For 10 point defects in crystals that contain caesium, defect formation energy and maximum atomic spin moment were calculated with PBEsol, using Quantum ESPRESSO. The results are collected below.

```
crystal,crystal structure,defect,defect formation energy (eV),max. spin moment of an atom (μB)
CsMnCl3,R3m,"Cs vacancy (site 3 of 3), cell of 29 atoms",3.939,4.198
Cs2CuF6,Fm-3m,"N interstitial, cell of 37 atoms",0.516,0.804
CsBr,CsCl type,"Br interstitial, cell of 33 atoms",0.991,0.364
CsCaF3,cubic perovskite,"Ca vacancy, cell of 34 atoms",13.699,0.229
Cs2Se,Pnma,"H interstitial, cell of 25 atoms",1.391,0.208
Cs2LiGaF6,P-3m1,"F vacancy, cell of 29 atoms",5.503,0.112
CsF,rock salt,"Cs vacancy, cell of 31 atoms",-0.003,0.073
CsRbSnI6,F-43m,"Rb vacancy, cell of 35 atoms",3.833,0.030
CsI,rock salt,"I vacancy, cell of 31 atoms",0.263,0.017
Cs3I2Br,Cmmm,"Br vacancy, cell of 23 atoms",4.114,0.017
```

Defect formation energy and maximum atomic spin moment do not appear to be linked in any clear way here. At 13.699 eV, the defect formation energy of the Ca vacancy in CsCaF3 is the highest in the table. At -0.003 eV, that of the Cs vacancy in CsF is the lowest.

Only neutral defects are considered, and the reference for exchanged atoms is the pure elements.